### Films with (110) faces, mean nearest-neighbour distance, surface energy and work function

Values for mean nearest-neighbour distance, surface energy and work function of 8 films with (110) faces come from revPBE calculations run in SIESTA.

| crystal | crystal structure | film | mean nearest-neighbour distance (Å) | surface energy (J/m²) | work function (eV) |
|---|---|---|---|---|---|
| BP(110) | zinc blende | 4.8 Å | 1.9529 | 1.88 | 5.8 |
| TiN(110) | rock salt | 7.4 Å | 2.0383 | 2.65 | 2.6 |
| AlNi(110) | CsCl type | 8.2 Å | 2.4735 | 1.65 | 4.5 |
| TiZn2Ni2Au(110) | P4mm | 6.3 Å | 2.5335 | 1.58 | 3.9 |
| W(110) | bcc | 6.8 Å | 2.7165 | 3.41 | 4.5 |
| LiAg(110) | CsCl type | 9.0 Å | 2.7566 | 0.64 | 3.2 |
| PdSn4(110) | Ccce | 8.6 Å | 2.7789 | 0.45 | 3.9 |
| LaMgAlAu(110) | F-43m | 7.6 Å | 3.0077 | 0.83 | 3.1 |

The highest surface energy belongs to W(110) (3.41 J/m²) and the lowest to PdSn4(110) (0.45 J/m²). The surface energy and the mean nearest-neighbour distance tend to move in opposite directions: higher surface energy, smaller mean nearest-neighbour distance. An exception: W(110) has a higher surface energy than BP(110) (3.41 J/m², 1.88 J/m²), and still its mean nearest-neighbour distance is larger (2.7165 Å, 1.9529 Å).